For 8 single layers, effective electron mass, band gap, ionisation energy and electron affinity were computed at the PBE level using CP2K and are summarized in the table. All structures had been relaxed with PBEsol prior to these calculations.

| crystal | electron mass (mₑ) | band gap (eV) | ionisation energy (eV) | electron affinity (eV) |
|---|---|---|---|---|
| Bi4Se5S | 0.122 | 0.88 | 5.98 | 5.10 |
| Sb4Se5S | 0.124 | 0.51 | 5.39 | 4.88 |
| SbCl3 | 0.727 | 2.80 | 7.27 | 4.47 |
| AsCl3 | 0.678 | 3.00 | 7.34 | 4.34 |
| BiCl3 | 0.741 | 3.39 | 7.84 | 4.44 |
| GaSbSe2S | 0.346 | 0.64 | 5.49 | 4.85 |
| InCl3 | 0.771 | 3.98 | 8.19 | 4.20 |
| As4Se5S | 0.109 | 0.73 | 5.31 | 4.58 |

In most cases the effective electron mass is larger where the ionisation energy is higher. Bi4Se5S deviates from this trend: its ionisation energy (5.98 eV) exceeds that of Sb4Se5S (5.39 eV), yet its effective electron mass (0.122 mₑ) is smaller than that of Sb4Se5S (0.124 mₑ). The effective electron mass of InCl3, 0.771 mₑ, is the maximum of the set. The minimum, 0.109 mₑ, belongs to As4Se5S.